Crystals that contain zinc, formation energies

The 12 crystals that contain zinc in the table are listed with their formation energies. These were obtained from calculations with PBE in CP2K 2026.2. The mean atomic mass is not a calculated result. It follows from the formula.

```
crystal	structure	formation energy (eV/atom)	mean atomic mass (u)
MgZnCdO3	Cm	-1.6394	41.68
MgZn4CdO6	P3m1	-1.5073	41.19
Zn2CuO3	P3m1	-1.0528	40.38
Zn8TeSe3S4	P3m1	-0.7383	63.49
SrMgZnN2	P2/m	-0.4903	41.06
ZnCu2GeSe4	I-42m	-0.3777	72.62
Y2Zn17	R-3m	-0.2352	67.86
Lu2Zn17	R-3m	-0.1861	76.92
ZnCd2Pt	Pmm2	-0.1697	121.32
Zn3Sn2PbP6	P-4m2	-0.1547	68.88
MgZn2	P6_3/mmc	-0.1119	51.69
Zn6AgAu	R-3m	-0.0330	87.14
```

Crystals with a higher mean atomic mass mostly have a higher formation energy as well. ZnCu2GeSe4 and MgZn2 run against this tendency. ZnCu2GeSe4 has the higher mean atomic mass, 72.62 u against 51.69 u, but its formation energy, -0.3777 eV/atom, is lower than the -0.1119 eV/atom of MgZn2.

The highest formation energy belongs to Zn6AgAu (-0.0330 eV/atom), the lowest formation energy to MgZnCdO3 (-1.6394 eV/atom). For the 3 crystals that contain oxygen, the formation energy averages -1.3998 eV/atom, compared with -0.2774 eV/atom for all others.